Table of minimum direct gaps: crystals of space group P4/mmm

Using ABINIT at the PBE level, I obtained the minimum direct gaps of 9 crystals of space group P4/mmm, as listed below. The structures used here had already been relaxed with PBEsol. Unlike the other columns, the mean atomic mass comes from the formula and not from any calculation.

| crystal | mean atomic mass (u) | minimum direct gap (eV) |
|---|---|---|
| CsSnI2Br | 117.06 | 0.17 |
| CsKSn2Cl6 | 62.21 | 0.64 |
| Ba2ZrPbO6 | 66.91 | 0.80 |
| SrCaO2 | 39.92 | 1.07 |
| Sr2ZrPbO6 | 56.97 | 1.24 |
| TaAlPb2O6 | 71.83 | 1.54 |
| ScTaSn2O6 | 55.93 | 1.63 |
| K2TaNbO6 | 44.80 | 2.04 |
| Ca2TaAlO6 | 38.41 | 2.41 |

In most cases, the crystal with the higher mean atomic mass has the smaller minimum direct gap. Not every pair follows this. For TaAlPb2O6 the mean atomic mass is 71.83 u and for CsKSn2Cl6 it is 62.21 u, so TaAlPb2O6 has the higher mean atomic mass, yet the minimum direct gap of TaAlPb2O6, 1.54 eV, is larger than that of CsKSn2Cl6, 0.64 eV. Among these crystals, the minimum direct gap of Ca2TaAlO6 is largest, at 2.41 eV, while that of CsSnI2Br is smallest, at 0.17 eV. Split into two groups, the table gives a mean minimum direct gap of 1.91 eV for the 4 crystals that contain tantalum and 0.78 eV for all others.